The table below lists the density, band gap and lattice parameter a of 6 crystals of space group P6_222, as calculated with AM05 in VASP 6.6.1.

| crystal | density (g/cm³) | band gap (eV) | a (Å) |
|---|---|---|---|
| MoPb2 | 13.2 | 0.000 | 5.42 |
| WC2 | 13.3 | 0.000 | 4.06 |
| SnO2 | 3.7 | 1.990 | 6.00 |
| GeO2 | 3.5 | 3.303 | 5.39 |
| SiO2 | 2.4 | 5.699 | 5.09 |
| CO2 | 3.0 | 6.185 | 4.26 |

Among all entries, SnO2 shows the largest lattice parameter a and WC2 the smallest lattice parameter a, with values of 6.00 Å and 4.06 Å respectively. In this table, lattice parameter a and band gap show no clear relation to each other. With lattice parameter a values of 5.42 Å and 5.39 Å, MoPb2 and GeO2 are close in this respect, but their band gap values of 0.000 eV and 3.303 eV set them clearly apart.